## Calculated mean nearest-neighbour distance and work function of films that contain boron

This memo covers 13 films that contain boron. Their mean nearest-neighbour distance and work function were calculated with VASP using PBEsol, and the results are tabulated below.

| crystal | crystal structure | film | mean nearest-neighbour distance (Å) | work function (eV) |
|---|---|---|---|---|
| Zn2Be5Al3B5(110) | – | 9 Å, Zn at the surface | 2.085 | 5.0 |
| ScB2(11-20) | – | 8 Å, Sc at the surface | 1.960 | 3.8 |
| YB2(11-20) | – | 10 Å, Y at the surface | 2.047 | 3.0 |
| LaNiBN(100) | P4/nmm | 7.4 Å | 1.844 | 3.0 |
| CoNiB(010) | Ima2 | 4.9 Å | 1.972 | 4.4 |
| B7As5N2(110) | – | 12 Å, N at the surface | 1.865 | 4.8 |
| LuB2(11-20) | – | 10 Å, Lu at the surface | 2.026 | 3.5 |
| Co2MoB4(001) | – | 12 Å, Co at the surface | 1.923 | 5.1 |
| BSb(110) | zinc blende | 5.5 Å | 2.240 | 5.1 |
| OsB2(100) | Pmmn | 4.3 Å | 1.878 | 5.1 |
| NbB2(11-20) | P6/mmm | 6.2 Å | 1.965 | 4.9 |
| Pd3B(001) | Pnma | 7.2 Å | 2.074 | 5.0 |
| Lu2ScB6(11-20) | – | 10 Å, Sc at the surface | 2.011 | 3.8 |

The mean nearest-neighbour distance and the work function do not appear to be related in any consistent way here. ScB2(11-20) and NbB2(11-20) are almost level on mean nearest-neighbour distance, at 1.960 Å and 1.965 Å, yet the work function is 3.8 eV for the one and 4.9 eV for the other.